### Films with (010) faces: calculated surface energy and mean nearest-neighbour distance

For 7 films with (010) faces we calculated the surface energy and mean nearest-neighbour distance with PBEsol, using GPAW 26.7.0. The results are collected in the table below.

```
crystal          crystal structure   film  surface energy (J/m²)  mean nearest-neighbour distance (Å)
GeSnO4(010)                 P2_1/c  7.4 Å                   1.55                                 1.88
HfTiO4(010)               P2_12_12  7.6 Å                   1.42                                 1.91
HfTiCrN3(010)                 Imm2  4.3 Å                   1.35                                 2.08
HfNb2MoC4(010)                C2/m  7.9 Å                   3.29                                 2.11
Pd5PtGe3(010)                 Amm2  5.8 Å                   1.57                                 2.47
WMoSi3Ge(010)                 Amm2  4.6 Å                   2.28                                 2.53
Ge5Te2Se2S(010)                 Cm  8.0 Å                   0.31                                 2.60
```

Of the crystals listed, Ge5Te2Se2S(010) has the largest mean nearest-neighbour distance (2.60 Å) and GeSnO4(010) has the smallest mean nearest-neighbour distance (1.88 Å). Comparing the surface energy column with the mean nearest-neighbour distance column, we find no clear pattern between the two. GeSnO4(010) and Pd5PtGe3(010) are close in surface energy, at 1.55 J/m² and 1.57 J/m², while their mean nearest-neighbour distance differs noticeably: 1.88 Å for GeSnO4(010), 2.47 Å for Pd5PtGe3(010).